Worked example: longitudinal speed of sound, lattice parameter a and lattice parameter b of crystals of space group Pc that contain oxygen

In this exercise we look at 9 crystals of space group Pc that contain oxygen. For each one, the longitudinal speed of sound, lattice parameter a and lattice parameter b were calculated with SevenNet-0, using SevenNet.

```
crystal    longitudinal speed of sound (km/s)  a (Å)   b (Å)
ScTaO4                                    5.8  5.093  5.1047
HfGeO4                                    6.0  4.900  4.9352
LuTaO4                                    4.7  5.199  5.1062
Li2Ga2SO3                                 5.2  5.495  5.5695
Al3InO6                                   8.0  4.990  5.1449
SnSiO4                                    3.6  5.464  7.7617
HfWO4                                     4.5  5.127  5.1955
Li2Ga2S3O                                 4.7  5.908  6.4762
HfNbO4                                    5.8  5.064  5.0168
```

In most rows, the longitudinal speed of sound is lower when the lattice parameter a is larger. This is a tendency rather than a strict rule. An exception appears with Li2Ga2SO3 and HfWO4. Although Li2Ga2SO3 has the larger lattice parameter a (5.495 Å against 5.127 Å), its longitudinal speed of sound of 5.2 km/s is higher than the 4.5 km/s of HfWO4. Reading down the longitudinal speed of sound column, Al3InO6 has the highest value at 8.0 km/s, and SnSiO4 has the lowest at 3.6 km/s.